The 7 point defects in crystals that contain vanadium in the table come with their density of states near the Fermi level and maximum atomic spin moment. These are PBE results from GPAW. Before these calculations, all structures had been relaxed with PBEsol.

| crystal | crystal structure | defect | DOS within 0.4 eV of the Fermi level (states/eV per atom) | max. spin moment of an atom (μB) |
|---|---|---|---|---|
| VMoN2 | P3m1 | 25% Fe | 0.456 | 2.7 |
| VClO | – | 25% S, sheet | 0.643 | 1.7 |
| HfTiV2O8 | Pm | 12.5% Cl | 0.236 | 1.6 |
| V2Al3As3 | R32 | 16.7% Mg | 0.588 | 1.2 |
| V2SbTeS | P2_1/m | 25% Fe | 0.647 | 1.1 |
| VS2 | – | V vacancy, sheet, cell of 35 atoms | 0.513 | 0.5 |
| ScVSi2S2 | P4mm | In-doped, cell of 24 atoms | 0.470 | 0.3 |

Of all entries, V2SbTeS with 25% Fe has the highest density of states near the Fermi level, 0.647 states/eV per atom. HfTiV2O8 with 12.5% Cl has the lowest one, 0.236 states/eV per atom. In these crystals, density of states near the Fermi level and maximum atomic spin moment do not appear to be related in any clear way.